## Calculated elastic constant C44 and maximum zone-centre phonon frequency without LO shift of crystals of two elements

Calculations with MACE-MPA-0 in MACE 0.3.16 gave the elastic constant C44 and maximum zone-centre phonon frequency without LO shift of 13 crystals of two elements, which are collected in this table.

```
crystal     structure  C44 (GPa)  max. phonon at Γ, no LO shift (cm⁻¹)
AlN       zinc blende      164.2                                616.58
VCo3           I4/mmm      135.3                                226.29
MgB2           P6/mmm       70.0                                583.71
Ga4C3            R-3m       56.7                                531.77
Ta4C            Pm-3m       51.1                                537.82
MgSc        CsCl type       50.0                                253.35
CuO         rock salt       48.5                                206.53
TaNb3           Pm-3n       43.2                                251.96
Au8Pt          I4/mmm       33.1                                121.60
LiAg2     cubic Laves       29.6                                222.48
CdCo           P6/mmm       23.2                                230.60
Ga2Au    antifluorite       18.8                                132.10
Ge3Sb4           P31c        6.6                                195.96
```

The maximum zone-centre phonon frequency without LO shift ranged from 121.60 cm⁻¹ for Au8Pt to 616.58 cm⁻¹ for AlN. Crystals with a higher elastic constant C44 mostly had a higher maximum zone-centre phonon frequency without LO shift as well. One counterexample was VCo3, whose elastic constant C44 of 135.3 GPa was higher than that of Ta4C, at 51.1 GPa. Its maximum zone-centre phonon frequency without LO shift, 226.29 cm⁻¹, was nevertheless lower than the 537.82 cm⁻¹ found for Ta4C.